# Maximum atomic spin moment and maximum gap near the Fermi level for a set of point defects in crystals that contain oxygen

Listed below are 12 point defects in crystals that contain oxygen with their maximum atomic spin moment and maximum gap near the Fermi level. These are calculated values, obtained with PBE0 in VASP 6.6.1. Before these calculations, the structures were relaxed with PBE.

| crystal | crystal structure | defect | max. spin moment of an atom (μB) | max. gap near the Fermi level (eV) |
|---|---|---|---|---|
| MgScGaO4 | R3m | Mg-on-Ga antisite, cell of 28 atoms | 0.483 | 4.25 |
| ZrO2 | P2_1/c | 25% Nb | 0.824 | 2.94 |
| Ba3SrNb2O9 | P-3m1 | Mo-doped, cell of 30 atoms | 0.786 | 2.01 |
| MgNiO2 | R-3m | Ni vacancy, cell of 27 atoms | 1.592 | 3.96 |
| Mg2GeO4 | P-3m1 | Mg vacancy (site 2 of 2), cell of 27 atoms | 0.302 | 3.63 |
| AlInO3 | P6_3/mmc | Al vacancy, cell of 29 atoms | 0.645 | 2.57 |
| LiTiFeO4 | Imm2 | O interstitial, cell of 29 atoms | 4.129 | 4.09 |
| Sr3Ti2O7 | I4/mmm | Sr vacancy (12-fold site), cell of 23 atoms | 0.438 | 2.25 |
| In2O3 | R-3c | In vacancy, cell of 29 atoms | 0.567 | 1.23 |
| NaNbO3 | R3c | Hf-doped, cell of 30 atoms | 0.169 | 3.67 |
| MgZn2O3 | P6_3mc | N-doped, cell of 36 atoms | 0.567 | 1.96 |
| LiTaO3 | R3c | 25% Hf | 0.283 | 4.81 |

In this table, the maximum atomic spin moment and the maximum gap near the Fermi level do not appear to be related in any clear way. At 4.81 eV, the maximum gap near the Fermi level of LiTaO3 with 25% Hf is the largest in the table. That of the In vacancy in In2O3, at 1.23 eV, is the smallest.